Calculated volume per atom and formation energy of crystals of space group P4/mmm

Included here are 16 crystals of space group P4/mmm, each with its volume per atom and formation energy. The calculations were carried out in GPAW 26.7.0 at the PBEsol level.

| crystal | volume per atom (Å³) | formation energy (eV/atom) |
|---|---|---|
| SbAs | 24.196 | 0.1642 |
| Nb2AgRu | 16.272 | 0.0220 |
| TaWC2 | 10.606 | -0.2365 |
| LiFePt2 | 13.383 | -0.2833 |
| CoPdSn4 | 20.571 | -0.2834 |
| Cd4Te3Se | 25.712 | -0.2919 |
| TaPd | 15.792 | -0.3203 |
| Zn2GaNi3 | 11.664 | -0.3245 |
| La2In8Co | 23.840 | -0.4043 |
| NaCuICl | 23.084 | -0.8855 |
| NaAgICl | 25.704 | -0.9971 |
| Cs2AuBiBr6 | 35.794 | -1.1347 |
| Cs2CuBiBr6 | 33.722 | -1.1679 |
| Cs2AgBiBr6 | 35.388 | -1.2140 |
| AlPbS2F | 17.241 | -1.4064 |
| SrHfAl2O6 | 10.010 | -2.9772 |

There is no discernible trend connecting volume per atom with formation energy in this set. Moving down the group in the series Cs2CuBiBr6 33.722 Å³, Cs2AgBiBr6 35.388 Å³, Cs2AuBiBr6 35.794 Å³, the volume per atom goes up with each step. The mean volume per atom is 34.968 Å³ for the 3 crystals that contain bismuth and 18.313 Å³ for those that do not. Cs2AuBiBr6 has the largest volume per atom of all entries, at 35.794 Å³. At the other end is SrHfAl2O6, with 10.010 Å³.